The band gap, surface energy, ionisation energy and mean nearest-neighbour distance shown here for 10 films with (010) faces that contain oxygen were obtained by calculation, with PBEsol as the method and VASP 6.6.1 as the program.

| crystal | crystal structure | film | band gap (eV) | surface energy (J/m²) | ionisation energy (eV) | mean nearest-neighbour distance (Å) |
|---|---|---|---|---|---|---|
| MgCd3O4(010) | Amm2 | 8.6 Å | 0.77 | 0.822 | 5.39 | 2.0312 |
| Mg3ZnO4(010) | C2/m | 7.5 Å | 1.35 | 2.134 | 4.64 | 2.0287 |
| ScOF(010) | P2_1/c | 5.1 Å | 2.66 | 2.027 | 3.86 | 1.9519 |
| Mg5ZnO6(010) | Cmmm | 12.7 Å | 2.39 | 0.994 | 4.36 | 2.0978 |
| Ba2TaBiO6(010) | C2/m | 6.0 Å | 2.93 | 0.570 | 5.32 | 2.1074 |
| Sn2PbO3(010) | P2_1/m | 7.9 Å | 0.94 | 0.465 | 4.46 | 2.1618 |
| BaSeO3(010) | P2_1/m | 5.6 Å | 4.43 | 0.445 | 6.26 | 1.8817 |
| Ta2O5(010) | Cmmm | 19.5 Å | 0.89 | 0.742 | 5.63 | 1.9323 |
| YNbO4(010) | C2/c | 5.5 Å | 4.02 | 1.296 | 7.11 | 1.9045 |
| SiGeO4(010) | P2_1/c | 8.6 Å | 2.96 | 1.164 | 8.45 | 1.7675 |

The largest mean nearest-neighbour distance in the table belongs to Sn2PbO3(010), at 2.1618 Å, and the smallest to SiGeO4(010), at 1.7675 Å. The ionisation energy and the mean nearest-neighbour distance tend to run against each other. Where the ionisation energy is higher, the mean nearest-neighbour distance is mostly smaller. The tendency does not always hold. For Ba2TaBiO6(010) the ionisation energy is 5.32 eV, for ScOF(010) it is 3.86 eV. The mean nearest-neighbour distance of Ba2TaBiO6(010) is 2.1074 Å, which is larger than the 1.9519 Å of ScOF(010).